Below you will find 7 films with (11-20) faces, together with their ionisation energy and mean nearest-neighbour distance. These numbers were calculated using GPAW 26.7.0 and PBE.

| crystal | crystal structure | film | ionisation energy (eV) | mean nearest-neighbour distance (Å) |
|---|---|---|---|---|
| GaSb(11-20) | wurtzite | 6.6 Å | 4.9 | 2.6722 |
| InAlSb2(11-20) | P3m1 | 6.8 Å | 5.0 | 2.7239 |
| LiCl(11-20) | wurtzite | 13.7 Å | 7.6 | 2.3502 |
| AlInP2(11-20) | R3m | 8.1 Å | 5.5 | 2.4055 |
| BeTe(11-20) | wurtzite | 12.0 Å | 5.4 | 2.4096 |
| Zn2SeS(11-20) | P3m1 | 3.9 Å | 6.1 | 2.3035 |
| HgCdSe2(11-20) | – | 9 Å, Se at the surface | 5.7 | 2.6323 |

As a rule, crystals with a higher ionisation energy have a smaller mean nearest-neighbour distance, though there are exceptions. Not every pair follows this. The mean nearest-neighbour distance of InAlSb2(11-20) (2.7239 Å) is larger than that of GaSb(11-20) (2.6722 Å), even though InAlSb2(11-20) has a higher ionisation energy, 5.0 eV against 4.9 eV.